**Nitrogen-doped crystals that contain carbon: maximum gap near the Fermi level and substitution energy**

This table covers 14 nitrogen-doped crystals that contain carbon. For each crystal it gives the maximum gap near the Fermi level and substitution energy. The values come from calculations with PBE, run in VASP.

```
crystal,crystal structure,defect,max. gap near the Fermi level (eV),substitution energy (eV)
C,diamond,"N-doped, cell of 54 atoms",3.1,4.404
Mg2Se3C2O3,C2,"N-doped, cell of 30 atoms",1.4,3.304
Si5SnC6,R3,"N-doped, cell of 24 atoms",2.4,0.772
Si5GeC6,P3m1,"N-doped, cell of 48 atoms",1.3,0.208
Si3GeC4,P3m1,"N-doped, cell of 32 atoms",1.2,0.197
SiC,P6_3mc,"N-doped, −1% biaxial strain in the (0001) plane, cell of 32 atoms",1.4,0.090
HfSi5C6,Pm,"N-doped, cell of 24 atoms",1.0,-0.425
Si2SnC3,Imm2,"N-doped, cell of 30 atoms",1.0,-0.598
Si3SnC4,P3m1,"N-doped, cell of 32 atoms",0.7,-0.714
TiSi4C5,R3m,"N-doped, cell of 40 atoms",1.2,-0.921
MgC2,I4/mmm,"N-doped, cell of 24 atoms",1.6,-0.937
Al2CS,R3m,"N-doped, −2% biaxial strain in the (0001) plane, cell of 28 atoms",1.0,-1.736
TiSiC2,P6_3mc,"N-doped, cell of 32 atoms",0.9,-2.227
HfSiC2,P3m1,"N-doped, cell of 32 atoms",0.8,-2.386
```

The substitution energy ranges from -2.386 eV for N-doped HfSiC2 to 4.404 eV for N-doped C. The table shows a tendency. The maximum gap near the Fermi level mostly grows with the substitution energy. N-doped Si3GeC4 and N-doped MgC2 go against this tendency. The substitution energy of N-doped Si3GeC4 is higher, at 0.197 eV against -0.937 eV. Yet its maximum gap near the Fermi level is smaller, at 1.2 eV against 1.6 eV. The defects are neutral. Their energies are for atoms exchanged with the pure elements.